**The longitudinal speed of sound, transverse speed of sound and shear modulus of crystals that contain cobalt**

Here we collect 17 crystals that contain cobalt and list their longitudinal speed of sound, transverse speed of sound and shear modulus. All values were calculated with PET-OMat-S, using UPET.

```
crystal         structure  longitudinal speed of sound (km/s)  transverse speed of sound (km/s)  shear modulus (GPa)
LiScCoH5           P4/nmm                               5.862                             3.471                34.98
CdFeCoSb2P6O24         R3                               5.830                             3.426                44.31
CrCo2CuO4            C2/m                               6.116                             2.834                47.03
Al2CoNi               R3m                               6.055                             3.177                55.99
CoPdRuSi6            Imm2                               6.284                             3.182                56.06
Ta4Co4NiRu         P4/mmm                               4.649                             2.106                58.79
MnCoRhGe            F-43m                               5.390                             2.665                65.52
CoCu                 Pmm2                               5.357                             2.707                65.71
Fe2Co3Cu3           P-4m2                               5.391                             2.820                69.31
CoPt3Si4               Pm                               5.076                             2.625                75.44
FeCo2Cu            P4/mmm                               5.626                             2.965                76.68
CoRuSiGe               Pm                               6.009                             3.234                83.70
LuCo3P2            P6/mmm                               5.716                             3.123                86.85
CoRh              WC type                               5.191                             3.191               107.60
Co3IrW2              R-3m                               5.128                             2.764               120.57
Co3Ni2Ru3            Pmm2                               5.906                             3.389               121.00
MnCr2CoB2              Cm                               7.800                             4.470               147.00
```

A higher transverse speed of sound usually goes with a higher longitudinal speed of sound in this table. This is a tendency, and it has exceptions. LiScCoH5 and CoPdRuSi6 run against this: LiScCoH5 has the higher transverse speed of sound (3.471 km/s against 3.182 km/s), yet its longitudinal speed of sound is lower (5.862 km/s against 6.284 km/s).